# Summary of formation energy and volume per atom across crystals that contain molybdenum

You'll find 15 crystals that contain molybdenum listed below together with their formation energy and volume per atom, each calculated with PBE using CP2K.

| crystal | structure | formation energy (eV/atom) | volume per atom (Å³) |
|---|---|---|---|
| ReWMoS9 | P3m1 | 0.0177 | 27.174 |
| Al10CoMo | R-3 | −0.1237 | 15.137 |
| IrMo | WC type | −0.1773 | 15.005 |
| W3MoC4 | Amm2 | −0.2277 | 10.416 |
| W3Mo3B2P2 | Amm2 | −0.2283 | 12.927 |
| Cr2WMoN2 | P4mm | −0.2521 | 10.690 |
| HfTiWMoSi4 | Pmm2 | −0.2893 | 15.491 |
| Hf2WMoSi4 | Pmm2 | −0.2896 | 16.241 |
| TaNbMo2As4 | P-1 | −0.3709 | 17.301 |
| ZrTi2MoSi4 | Pmm2 | −0.3998 | 15.831 |
| Mo2Si3Ge | Amm2 | −0.4009 | 14.074 |
| HfMoS5 | Pm | −0.5902 | 24.240 |
| Ta4WMoC2N4 | Cm | −0.9006 | 10.729 |
| IrMoO5 | Amm2 | −1.2546 | 13.233 |
| Li2ZrMoO4 | P-6m2 | −2.1141 | 10.284 |

The formation energy ranges from −2.1141 eV/atom for Li2ZrMoO4 up to 0.0177 eV/atom for ReWMoS9. The formation energy does not follow the volume per atom in any clear way in this set. Although W3MoC4 and Li2ZrMoO4 share nearly the same volume per atom, 10.416 Å³ against 10.284 Å³, the formation energy of W3MoC4 is −0.2277 eV/atom and that of Li2ZrMoO4 is −2.1141 eV/atom, a clear difference.